In the unnamed code, we ran r2SCAN calculations on 14 point defects in crystals that contain carbon. The table holds the resulting density of states near the Fermi level and distance to the site's neighbours.

```
crystal	crystal structure	defect	DOS within 0.4 eV of the Fermi level (states/eV per atom)	mean distance to neighbours (Å)
Ta5NbC3	Cm	5% V	0.276	2.0980
Ti2CN	P4/mmm	Sn-doped, cell of 32 atoms	0.278	2.1902
Si2GeC	Pmc2_1	12.5% P	0.117	2.3089
Ti10Ga6C	P-31m	10% Ta	0.777	2.6967
Nb2WSi3C6	P3m1	Ge-doped, cell of 48 atoms	0.262	2.1970
TiC	rock salt	F-doped, cell of 54 atoms	0.184	2.2979
Hf3TiC2N2	P4mm	S-doped, cell of 32 atoms	0.198	2.4701
TiWC2	R-3m	Cl-doped, cell of 52 atoms	0.287	2.4806
ZrTi2C3	P-3m1	P-doped, cell of 24 atoms	0.177	2.3936
TiTaCN	R3m	Nb-doped, cell of 28 atoms	0.317	2.2194
Hf4TiC2N3	R3m	Ta-doped, cell of 30 atoms	0.251	2.2672
Ti2SnC	P6_3/mmc	Nb-doped, +1.6% biaxial strain in the (0001) plane, cell of 32 atoms	0.489	2.1844
Hf2TaNbC4	C2/m	25% Y	0.259	2.4146
Mo3P2C	R32	B-doped, cell of 24 atoms	0.409	2.3735
```

With 2.6967 Å, the distance to the site's neighbours of Ti10Ga6C with 10% Ta is the largest in this table. The distance to the site's neighbours of Ta5NbC3 with 5% V, 2.0980 Å, is the smallest. If you sort the crystals by distance to the site's neighbours, the density of states near the Fermi level column shows no clear pattern.